## Minimum direct gaps for a set of crystals that contain selenium

For 11 crystals that contain selenium, the table gives the minimum direct gaps. The calculations used B1WC as implemented in VASP 6.6.1. All structures were first relaxed with r2SCAN. The mean atomic mass needs no calculation. It follows from the formula.

| crystal | structure | minimum direct gap (eV) | mean atomic mass (u) |
|---|---|---|---|
| Pb5SeS4 | C2/m | 0.920 | 124.32 |
| CdSe | wurtzite | 1.455 | 95.69 |
| Cd2TeSe | P-4m2 | 1.249 | 107.85 |
| SiSe2 | C222_1 | 2.947 | 62.01 |
| Mg2ZnCdSe4 | P3m1 | 2.243 | 67.79 |
| Ca5SeS4 | C2/m | 3.716 | 40.76 |
| CdCu2SnSe4 | I-42m | 0.520 | 84.26 |
| Mg6Te5Se | C2/m | 1.351 | 71.90 |
| Sn6Te5Se | C2/m | 0.198 | 119.10 |
| Be2TeSe | P-4m2 | 2.680 | 56.15 |
| Ga2TeSeS | Cc | 2.844 | 75.62 |

In general, a larger minimum direct gap goes with a lower mean atomic mass, with some exceptions. An exception is Cd2TeSe. Its minimum direct gap is larger than that of CdCu2SnSe4 (1.249 eV against 0.520 eV), but its mean atomic mass is higher: 107.85 u against 84.26 u.